## Computed change in volume per atom, distance to the site's neighbours and substitution energy for a set of point defects in crystals that contain thallium

The table below lists the change in volume per atom, distance to the site's neighbours and substitution energy of 7 point defects in crystals that contain thallium. All values were calculated with PBE using the unnamed plane-wave code.

| crystal | crystal structure | defect | change in volume (%) | mean distance to neighbours (Å) | substitution energy (eV) |
|---|---|---|---|---|---|
| InTlP2S7 | C2 | As-doped, cell of 33 atoms | 1.19 | 2.21 | 1.05 |
| La3Ga2In3Tl | P3 | Cd-doped, cell of 27 atoms | 1.00 | 3.24 | 0.54 |
| Mn2GaTlCo4 | R-3m | Fe-doped, cell of 32 atoms | 0.05 | 2.72 | -0.03 |
| InTlP2 | Cm | Cd-doped, −2% biaxial strain in the (11-20) plane, cell of 36 atoms | -0.12 | 2.56 | 0.84 |
| Tl | hcp | Pb-doped, −1% biaxial strain in the (0001) plane, cell of 36 atoms | -0.13 | 3.53 | -0.01 |
| AlTlAsP | R3m | Cd-doped, cell of 32 atoms | -1.14 | 2.56 | -0.38 |
| Tl6BiSb5 | P-4m2 | Cd-doped, cell of 24 atoms | -1.25 | 2.86 | -0.15 |

There is a tendency in the table for the change in volume per atom to be larger where the substitution energy is higher. The tendency is not without exceptions. Compare Cd-doped InTlP2 with Cd-doped La3Ga2In3Tl: the substitution energy of Cd-doped InTlP2, 0.84 eV, is higher than the 0.54 eV of Cd-doped La3Ga2In3Tl, and yet the change in volume per atom of Cd-doped InTlP2, -0.12 %, is smaller than that of Cd-doped La3Ga2In3Tl, 1.00 %. On average, the substitution energy is 0.81 eV for the 3 crystals that contain indium and -0.14 eV for the rest. The substitution energy of As-doped InTlP2S7, 1.05 eV, is the highest in the table, while that of Cd-doped AlTlAsP, -0.38 eV, is the lowest. The defect energies are for neutral defects, with atoms taken from or returned to the pure elements.